## Crystals of two elements and their computed densities of states near the Fermi level

The values of densities of states near the Fermi level below were calculated, not measured. They cover 9 crystals of two elements and were obtained with r2SCAN+SOC in the unnamed plane-wave code. Before these calculations, the structures had been relaxed with PBE. The mean atomic mass comes directly from the formula, not from the calculations.

```
crystal  structure  DOS within 0.2 eV of the Fermi level (states/eV per atom)  mean atomic mass (u)
Ag2F     CdI2 type                                                       0.12                  78.2
WSi2        I4/mmm                                                       0.07                  80.0
Na2Au       I4/mcm                                                       0.30                  81.0
Cu2Sb       P4/nmm                                                       0.29                  83.0
IrSi          Pnma                                                       0.37                 110.2
Hf3B2     P6_3/mmc                                                       0.59                 111.4
Cu3Pt2    P6_3/mmc                                                       0.88                 116.2
Hf3Ge2    P6_3/mmc                                                       0.71                 136.1
PtBi2         P31m                                                       0.30                 204.3
```

Of all entries, Cu3Pt2 has the highest density of states near the Fermi level (0.88 states/eV per atom). WSi2 has the lowest (0.07 states/eV per atom). Where the mean atomic mass is higher, the density of states near the Fermi level is usually higher too. PtBi2 and Hf3B2 go against the tendency. The mean atomic mass is higher for PtBi2, at 204.3 u against 111.4 u. Its density of states near the Fermi level is still lower, at 0.30 states/eV per atom against 0.59 states/eV per atom.